Maximum zone-centre phonon frequency without LO shift and Young's modulus in crystals of space group Cm

The table below lists 8 crystals of space group Cm. For each crystal it gives the maximum zone-centre phonon frequency without LO shift and Young's modulus. All values were calculated with SevenNet-0+D3(BJ) in SevenNet.

| crystal | max. phonon at Γ, no LO shift (cm⁻¹) | Young's modulus (GPa) |
|---|---|---|
| Y2SiGeO7 | 996 | 127.39 |
| Hf4SN4O | 810 | 38.76 |
| Hf3Se2S4 | 323 | 63.09 |
| Ga2In2SeS3 | 314 | 35.87 |
| Ga8Te3Se3S2 | 282 | 32.48 |
| BiSb3Te3S3 | 232 | 27.56 |
| Sb4Te5Se | 169 | 33.54 |
| BiSb3Te5Se | 167 | 33.58 |

Which crystal has the highest maximum zone-centre phonon frequency without LO shift? The answer is Y2SiGeO7, with 996 cm⁻¹. The lowest maximum zone-centre phonon frequency without LO shift is found for BiSb3Te5Se, with 167 cm⁻¹. There is a tendency in the table. Crystals with a higher Young's modulus generally show a higher maximum zone-centre phonon frequency without LO shift. It holds for most crystals, but not necessarily for all. Not every crystal follows this trend. Compare BiSb3Te5Se with Ga8Te3Se3S2. BiSb3Te5Se has the higher Young's modulus of the two, 33.58 GPa against 32.48 GPa. Yet its maximum zone-centre phonon frequency without LO shift is lower, 167 cm⁻¹ against 282 cm⁻¹. The table contains 5 crystals that contain selenium. For these, the mean maximum zone-centre phonon frequency without LO shift comes to 251 cm⁻¹. For all others it comes to 679 cm⁻¹.